## Table of lattice parameter c and volume per atom for crystals of space group Cc that contain arsenic

The table below lists the lattice parameter c and volume per atom I have calculated so far for 8 crystals of space group Cc that contain arsenic, using PBE in Quantum ESPRESSO.

```json
[
  {"crystal": "InHgAsS3", "c (Å)": 8.226, "volume per atom (Å³)": 26.56},
  {"crystal": "In4AsP3", "c (Å)": 8.153, "volume per atom (Å³)": 27.15},
  {"crystal": "NaHgAsS3", "c (Å)": 7.932, "volume per atom (Å³)": 24.86},
  {"crystal": "AgHgAsS3", "c (Å)": 7.908, "volume per atom (Å³)": 23.59},
  {"crystal": "GaIn2As3", "c (Å)": 7.385, "volume per atom (Å³)": 27.58},
  {"crystal": "Ga3AsP2", "c (Å)": 6.834, "volume per atom (Å³)": 21.73},
  {"crystal": "LiAsSe2", "c (Å)": 5.638, "volume per atom (Å³)": 22.64},
  {"crystal": "NbAsO5", "c (Å)": 5.443, "volume per atom (Å³)": 12.62}
]
```

- InHgAsS3 comes out with the largest lattice parameter c in the table, 8.226 Å, while the smallest lattice parameter c, 5.443 Å, belongs to NbAsO5.
- I see a general tendency for a larger lattice parameter c to go with a larger volume per atom.
- The trend does not hold for InHgAsS3 and GaIn2As3. Although the lattice parameter c of InHgAsS3 is larger (8.226 Å compared with 7.385 Å), its volume per atom of 26.56 Å³ is smaller than the 27.58 Å³ of GaIn2As3.